Mean nearest-neighbour distance, work function and band gap for films that contain mercury, as calculated

The following table holds 9 films that contain mercury. For each of them the mean nearest-neighbour distance, work function and band gap were calculated with r2SCAN, and the program used was the unnamed code.

```
crystal            crystal structure                     film  mean nearest-neighbour distance (Å)  work function (eV)  band gap (eV)
KHg2(100)                       Imma                   10.2 Å                                3.234               2.918           0.00
ThHg2(11-20)                P6_3/mmc                    4.8 Å                                3.215               3.997           0.00
Th4AgHg(101)                       –   9 Å, Hg at the surface                                3.096               3.436           0.00
Al21Ag5Hg2(11-20)                  –  10 Å, Hg at the surface                                2.736               4.274           0.00
Au9HgSn2(100)                     C2                    4.4 Å                                2.707               4.697           0.00
MgHgS2(110)                   P4/mmm                   10.9 Å                                2.623               5.021           0.00
ZnHgPd2(101)                       –   9 Å, Hg at the surface                                2.609               4.624           0.00
TiCo2Hg(110)                 Heusler                    6.4 Å                                2.445               4.580           0.00
Cd5HgO6(010)                    C2/m                   15.0 Å                                2.299               4.841           0.00
```

The mean nearest-neighbour distance is largest for KHg2(100), at 3.234 Å, and smallest for Cd5HgO6(010), at 2.299 Å. The mean nearest-neighbour distance and the work function tend to move in opposite directions: crystals with a larger mean nearest-neighbour distance usually have a smaller work function. Au9HgSn2(100) and TiCo2Hg(110) go against this. Although Au9HgSn2(100) has the larger mean nearest-neighbour distance of the two (2.707 Å and 2.445 Å), its work function of 4.697 eV is larger than the 4.580 eV of TiCo2Hg(110).